The density and volume per atom of 7 crystals with the rock-salt structure were calculated with PBEsol in VASP 6.6.1 and are gathered in the table that follows. The column of mean atomic masses is derived from the formulas and is independent of the calculations.

| crystal | density (g/cm³) | volume per atom (Å³) | mean atomic mass (u) |
|---|---|---|---|
| LiF | 2.67 | 8.05 | 13.0 |
| AlNi | 5.14 | 13.84 | 42.8 |
| ZnS | 5.11 | 15.84 | 48.7 |
| SrCl | 3.94 | 25.91 | 61.5 |
| HfC | 12.96 | 12.20 | 95.3 |
| BBi | 10.35 | 17.63 | 109.9 |
| LaTe | 6.79 | 32.61 | 133.3 |

Of the crystals in the table, LaTe has the largest volume per atom, at 32.61 Å³, and LiF has the smallest, at 8.05 Å³. The mean atomic mass and the volume per atom move largely in step, and a larger volume per atom is found mostly among the crystals whose mean atomic mass is higher. Compare HfC with ZnS. The former has the higher mean atomic mass, 95.3 u against 48.7 u, but its volume per atom is smaller, 12.20 Å³ against 15.84 Å³.